### Comparing band gap, surface energy and ionisation energy across films that contain magnesium

All of the numbers in the following table come from calculations with PBEsol, run in Quantum ESPRESSO. They give the band gap, surface energy and ionisation energy of 11 films that contain magnesium.

| crystal | crystal structure | film | band gap (eV) | surface energy (J/m²) | ionisation energy (eV) |
|---|---|---|---|---|---|
| Mg2Zn2SeS3(11-20) | P3m1 | 3.9 Å | 2.90 | 0.40 | 6.29 |
| MgCdSe2(11-20) | R3m | 4.3 Å | 2.43 | 0.36 | 6.09 |
| MgSnO3(0001) | R-3 | 9.4 Å | 3.02 | 0.98 | 6.15 |
| MgSiN2(11-20) | R3m | 7.7 Å | 1.55 | 1.12 | 4.84 |
| MgTe(11-20) | wurtzite | 6.8 Å | 2.67 | 0.36 | 5.79 |
| MgGeO3(001) | C2/c | 7.6 Å | 1.79 | 1.36 | 6.63 |
| Mg4CdO5(010) | Immm | 6.5 Å | 2.22 | 0.82 | 5.04 |
| Mg2Sn(110) | antifluorite | 9.5 Å | 0.28 | 0.66 | 3.77 |
| MgZnHgTe3(100) | Imm2 | 8.9 Å | 1.31 | 0.27 | 5.24 |
| Mg3Te2S(11-20) | P3m1 | 6.5 Å | 2.34 | 0.39 | 5.65 |
| MgZn2S3(100) | I-4m2 | 3.8 Å | 2.95 | 0.46 | 6.29 |

Reading down the column, we find that the band gap is largest for MgSnO3(0001), at 3.02 eV, and smallest for Mg2Sn(110), at 0.28 eV. As a rule of thumb for this table, a higher ionisation energy mostly comes with a larger band gap, even if not every pair of crystals follows it. We should not expect the rule to hold for every pair. For MgGeO3(001) and MgTe(11-20), the ionisation energy values are 6.63 eV and 5.79 eV, so MgGeO3(001) has the higher one, but the band gap values are 1.79 eV and 2.67 eV, and the band gap of MgGeO3(001) is smaller. It can also help to split the table into groups. The 3 crystals that contain sulfur have a mean band gap of 2.73 eV, while the rest have a mean of 1.91 eV.